## Crystals of space group P4/mmm and their calculated volume per atom, density of states near the Fermi level and degree of spin polarisation near the Fermi level

We consider 6 crystals of space group P4/mmm. Their volume per atom, density of states near the Fermi level and degree of spin polarisation near the Fermi level, given in the table, are results of PBE calculations carried out in GPAW.

```
crystal,volume per atom (Å³),DOS within 0.2 eV of the Fermi level (states/eV per atom),degree of spin polarisation (%)
SrZrTi2O6,11.8,0.52,11.11
MgFeCo2,12.7,0.88,39.91
FePt,14.1,0.66,41.20
HfVGe2,18.4,0.89,62.08
K2FeCuH6,11.4,0.45,78.94
VClF2,18.1,0.86,100.00
```

- A general tendency may be observed here: the larger the volume per atom, the higher, as a rule, the density of states near the Fermi level.
- One exception is FePt. Its volume per atom of 14.1 Å³ exceeds the 12.7 Å³ of MgFeCo2, while its density of states near the Fermi level, at 0.66 states/eV per atom, is lower than that of MgFeCo2, at 0.88 states/eV per atom.
- For the 3 crystals that contain iron, the mean volume per atom amounts to 12.7 Å³, compared with 16.1 Å³ for the remainder of the table.

It is known that PBE slightly overestimates volumes, which makes the calculated densities slightly too low.